# Net spin moment per atom, density, density of states near the Fermi level and mean nearest-neighbour distance across crystals of space group P3m1 that contain copper

For 18 crystals of space group P3m1 that contain copper we calculated the net spin moment per atom, density, density of states near the Fermi level and mean nearest-neighbour distance with PBE in VASP 6.6.1, and the table collects those values. PBE usually gives volumes slightly larger than measured, and so densities slightly too low.

| crystal | net moment per atom (μB) | density (g/cm³) | DOS within 0.2 eV of the Fermi level (states/eV per atom) | mean nearest-neighbour distance (Å) |
|---|---|---|---|---|
| NiCuIr | 0.22 | 13.6 | 1.18 | 2.54 |
| NiCuPt | 0.20 | 13.4 | 1.21 | 2.56 |
| CoCuAu | 0.00 | 12.6 | 0.88 | 2.59 |
| CoCuPd | 0.66 | 9.8 | 1.06 | 2.56 |
| CoCu5Ag2 | 0.20 | 9.1 | 0.49 | 2.58 |
| NiCu | 0.15 | 8.9 | 1.02 | 2.50 |
| Co3Cu2 | 0.95 | 8.9 | 0.83 | 2.47 |
| Co7Cu3 | 1.15 | 8.9 | 0.79 | 2.46 |
| CoNiCu | 0.73 | 8.9 | 1.12 | 2.47 |
| CoNiCu2 | 0.54 | 8.9 | 0.96 | 2.48 |
| InCo2Cu | 0.82 | 8.6 | 0.85 | 2.55 |
| Fe2NiCu | 1.42 | 8.3 | 0.84 | 2.51 |
| AlCoCu | 0.37 | 6.6 | 0.83 | 2.50 |
| CdCu3O4 | 0.16 | 5.9 | 0.99 | 1.99 |
| Zn2CdCuO4 | 0.07 | 5.8 | 0.45 | 2.02 |
| Cu2BrN | 0.18 | 5.5 | 1.02 | 2.05 |
| MgCuO2 | 0.17 | 4.2 | 0.60 | 1.97 |
| NaCoCuS2 | 0.52 | 4.1 | 0.69 | 2.42 |

Knowing the net spin moment per atom of a crystal in this table doesn't really tell you much about its mean nearest-neighbour distance.